Calculations with PBE+D3(BJ) in VASP supply the band gap, density and mean nearest-neighbour distance of the 9 crystals that contain rubidium gathered in the following table. The mean atomic mass in the table is not a result of the calculations but follows from the formula.

| crystal | structure | band gap (eV) | mean atomic mass (u) | density (g/cm³) | mean nearest-neighbour distance (Å) |
|---|---|---|---|---|---|
| RbBH8O7 | P-1 | 3.9 | 12.73 | 2.1 | 1.188 |
| Rb2Na2Br2O | I4/mmm | 1.0 | 56.10 | 3.0 | 2.518 |
| Rb3HI2 | P4/mmm | 3.2 | 85.20 | 3.0 | 3.268 |
| RbAlPBr | Cc | 2.1 | 55.83 | 3.0 | 2.647 |
| CsRbInAgCl6 | F-43m | 0.9 | 65.38 | 3.8 | 2.787 |
| RbSnBr3 | cubic perovskite | 0.3 | 88.78 | 3.8 | 3.124 |
| Rb2CdI4 | I4/mmm | 1.6 | 112.99 | 4.2 | 3.140 |
| CsRbInAuCl6 | F-43m | 0.0 | 74.29 | 4.3 | 2.801 |
| RbAu | CsCl type | 0.2 | 141.22 | 7.0 | 3.523 |

Broadly, the band gap and the density move in opposite directions, with some exceptions. One exception is Rb2CdI4: its band gap is larger than that of CsRbInAgCl6 (1.6 eV against 0.9 eV), yet its density, 4.2 g/cm³, is higher than that of CsRbInAgCl6, 3.8 g/cm³. The density ranges from 2.1 g/cm³ for RbBH8O7 to 7.0 g/cm³ for RbAu.